We report the densities of states near the Fermi level of 11 crystals that contain hafnium. The values were obtained from PBE calculations in FLEUR MaX-R8.1. Before these calculations, the structures were relaxed with PBEsol, which is a different method. The mean atomic mass follows from the formula alone and does not come from the calculations.

```
crystal    structure  mean atomic mass (u)  DOS within 0.2 eV of the Fermi level (states/eV per atom)
HfTi            Pmm2                 113.2                                                       0.89
Zr2HfNbN4      P-6m2                  63.7                                                       0.36
Hf4NbN5         R-3m                  87.7                                                       0.32
HfTaN2         P-6m2                  96.9                                                       0.32
LuZrHf2        P-6m2                 155.8                                                       0.86
Hf5As4C         R-3m                 120.4                                                       0.38
HfNiSi4         R-3m                  58.3                                                       0.32
HfTa3N4         R-3m                  97.2                                                       0.36
HfSi2           Fddd                  78.2                                                       0.30
HfNbO4          R-3m                  55.9                                                       0.97
HfTaVC2          R3m                  86.9                                                       0.39
```

For these crystals, knowing the density of states near the Fermi level says little about the mean atomic mass. The mean density of states near the Fermi level is 0.34 states/eV per atom among the 4 crystals that contain nitrogen and 0.59 states/eV per atom among the others.